The table below lists the substitution energy and gap between filled and empty levels of 8 point defects in crystals that contain oxygen. All values were calculated with PBE using SIESTA.

| crystal | crystal structure | defect | substitution energy (eV) | gap between filled and empty levels (eV) |
|---|---|---|---|---|
| HfGeO4 | Cmmm | Ga-doped, cell of 24 atoms | 0.579 | 0.00 |
| MgZn4CdO6 | P3m1 | In-doped, cell of 36 atoms | 0.510 | 0.00 |
| SiBi12O20 | I23 | H-doped, cell of 33 atoms | 3.833 | 0.00 |
| Sr2ZrHfO6 | I4/m | H-doped, cell of 30 atoms | 5.984 | 0.00 |
| ZnO | rock salt | Mg-doped, cell of 32 atoms | -2.738 | 0.95 |
| BaSb2O6 | P-31m | Ca-doped, cell of 54 atoms | 0.898 | 2.76 |
| ZrHfO4 | Cmmm | Si-doped, cell of 24 atoms | 4.324 | 2.91 |
| Y2O3 | Ia-3 | La-doped, cell of 40 atoms | 0.620 | 4.15 |

The gap between filled and empty levels and the substitution energy do not appear to be related in any clear way for the crystals listed here. In each case the defect is neutral, and the energy is calculated for atoms exchanged with the pure elements.